Results for crystals that contain tin: band gaps

The band gaps in the following table are calculated values. They were obtained with G0W0@PBE in VASP for 10 crystals that contain tin. The structures used here come from an earlier relaxation with PBEsol, not with the method of the present calculations. Keep in mind that the mean atomic mass is given by the formula. It is not an output of the calculations.

```
crystal                band gap (eV)  mean atomic mass (u)
SnS2 (I-42d)                    2.92                  60.9
SnSiO4 (Pnc2)                   4.34                  35.1
Si2GeSnO8 (Pm)                  4.49                  31.3
HfSi2SnO8 (Immm)                4.52                  40.1
Cs2SnBr3Cl3 (Fmm2)              3.88                  81.2
HfSnO4 (Cmmm)                   3.93                  60.2
Zr2AuRhSn2 (R3m)                1.20                 120.0
Na2SnPbI6 (P4/mmm)              0.99                 113.3
ZrNiSn (half-Heusler)           1.02                  89.5
SnO2 (P6_222)                   3.95                  50.2
```

As a tendency, a crystal with a higher mean atomic mass has a smaller band gap. Not every pair fits. Take HfSi2SnO8 (mean atomic mass 40.1 u, band gap 4.52 eV) and SnSiO4 (mean atomic mass 35.1 u, band gap 4.34 eV): HfSi2SnO8 has the higher mean atomic mass, yet its band gap is larger.